### Lattice parameter a, minimum direct gap, density and formation energy across crystals of space group I4/mmm

The table lists 6 crystals of space group I4/mmm with their lattice parameter a, minimum direct gap, density and formation energy. I calculated all values with r2SCAN+D3(BJ) in GPAW 26.7.0.

| crystal | a (Å) | minimum direct gap (eV) | density (g/cm³) | formation energy (eV/atom) |
|---|---|---|---|---|
| HgF | 3.60 | 2.7 | 10.12 | -1.379 |
| HgBr | 4.63 | 2.9 | 7.67 | -0.669 |
| HgCl | 4.42 | 3.3 | 7.22 | -0.755 |
| SnF4 | 4.06 | 4.5 | 5.06 | -2.657 |
| SrC2 | 4.07 | 2.8 | 3.29 | -0.194 |
| LiCl | 3.49 | 6.6 | 1.79 | -2.048 |

The minimum direct gap is largest for LiCl and smallest for HgF, at 6.6 eV and 2.7 eV respectively. As a rule, the density is lower where the minimum direct gap is larger, with some exceptions. Compare HgCl with SrC2: HgCl has the larger minimum direct gap (3.3 eV versus 2.8 eV), but a density (7.22 g/cm³) that is higher than that of SrC2 (3.29 g/cm³). Replacing one element by the next in its group does not move the minimum direct gap in a single direction: HgF 2.7 eV, HgCl 3.3 eV, HgBr 2.9 eV. Mean minimum direct gap: 3.0 eV for the 3 crystals that contain mercury, 4.6 eV for all others.